### Computed Drude plasma energy and c-axis thermal expansion coefficient at 300 K of crystals that contain titanium

Listed here are 17 crystals that contain titanium, each with its Drude plasma energy and c-axis thermal expansion coefficient at 300 K as calculated in VASP at the PBEsol level.

```
crystal   structure  Drude plasma energy (eV)  c-axis thermal expansion coefficient at 300 K (×10⁻⁶/K)
TiAs      NiAs type                       3.4                                                     12.8
TiWN2         P-6m2                       2.0                                                      3.8
TiAl          P-3m1                       4.4                                                     13.7
TiAlCu         I4mm                       3.8                                                      8.4
NaTiS2         R-3m                       3.4                                                     14.8
Hf2TiC2N      P-3m1                       5.2                                                      5.4
Hf2TiC3       P-3m1                       3.6                                                      5.2
Ti2TaC2N      P-3m1                       6.3                                                      6.2
HfTiCN       P4/mmm                       6.0                                                      6.4
TiAlNiRu       P4mm                       3.6                                                     12.4
TiTaC2         R-3m                       6.2                                                      5.8
TiMoN2        P-6m2                       2.2                                                      3.7
Ti2CN        P4/mmm                       5.9                                                      6.2
HfTiC2       P4/mmm                       3.5                                                      5.9
TiGa3        I4/mmm                       4.6                                                     12.1
TiMo2        I4/mmm                       6.4                                                      4.3
ZrTiN2        P-6m2                       4.4                                                      7.1
```

Looking at the c-axis thermal expansion coefficient at 300 K, the values span from 3.7 ×10⁻⁶/K for TiMoN2 to 14.8 ×10⁻⁶/K for NaTiS2. Knowing the c-axis thermal expansion coefficient at 300 K of a crystal here does not tell you much about its Drude plasma energy, since the two are not related in any obvious way.